This table holds the Young's modulus, lattice parameter a, lattice parameter b and linear thermal expansion coefficient at 300 K for 9 crystals of space group Pnma that contain silicon. None of it is measured: the numbers were computed with r2SCAN, using VASP 6.6.1.

| crystal | Young's modulus (GPa) | a (Å) | b (Å) | linear thermal expansion at 300 K (×10⁻⁶/K) |
|---|---|---|---|---|
| ZrMoSi | 270.35 | 6.980 | 3.53 | 6.13 |
| ZrPtSi | 275.86 | 6.629 | 3.91 | 7.84 |
| TaPtSi | 219.89 | 6.442 | 3.80 | 8.19 |
| NbPtSi | 244.17 | 6.464 | 3.82 | 7.90 |
| HfRuSi | 256.36 | 6.396 | 4.06 | 6.07 |
| HfPtSi | 283.81 | 6.563 | 3.88 | 7.80 |
| HfWSi | 298.93 | 6.912 | 3.50 | 5.81 |
| ZrPdSi | 246.91 | 6.638 | 3.90 | 8.26 |
| ZrNiSi | 266.24 | 6.468 | 3.80 | 8.19 |

There is a rough trend in the table: a larger linear thermal expansion coefficient at 300 K mostly comes with a lower Young's modulus. An exception to watch for is ZrPtSi. Its linear thermal expansion coefficient at 300 K of 7.84 ×10⁻⁶/K is above the 6.07 ×10⁻⁶/K of HfRuSi, and still its Young's modulus (275.86 GPa) is higher than that of HfRuSi (256.36 GPa). For ZrNiSi 266.24 GPa, ZrPdSi 246.91 GPa, ZrPtSi 275.86 GPa, where one element steps down its group, the Young's modulus follows no single direction.